The work function and mean nearest-neighbour distance of 8 films with (001) faces follow. They were calculated with VASP, using PBE.

\begin{tabular}{lrrrr}
\hline
crystal & crystal structure & film & work function (eV) & mean nearest-neighbour distance (Å) \\
\hline
In(001) & – & 7 Å, In at the surface & 4.088 & 3.355 \\
Ag(001) & fcc & 8.3 Å & 4.152 & 2.902 \\
Ag2Te(001) & P2\_1/c & 15.5 Å & 4.241 & 2.827 \\
Li3CdAg2(001) & – & 9 Å, Cd at the surface & 3.360 & 2.785 \\
Ti3Al2Ga(001) & – & 14 Å, Al at the surface & 4.373 & 2.779 \\
LaMnSi2(001) & Cmcm & 8.1 Å & 3.586 & 2.542 \\
NiCu4(001) & – & 11 Å, Cu at the surface & 4.458 & 2.493 \\
Hf2TaC3(001) & I4/mmm & 20.6 Å & 3.431 & 2.239 \\
\hline
\end{tabular}

The work function is largest for NiCu4(001), 4.458 eV, and smallest for Li3CdAg2(001), 3.360 eV. No consistent relation between the work function and the mean nearest-neighbour distance appears in this set.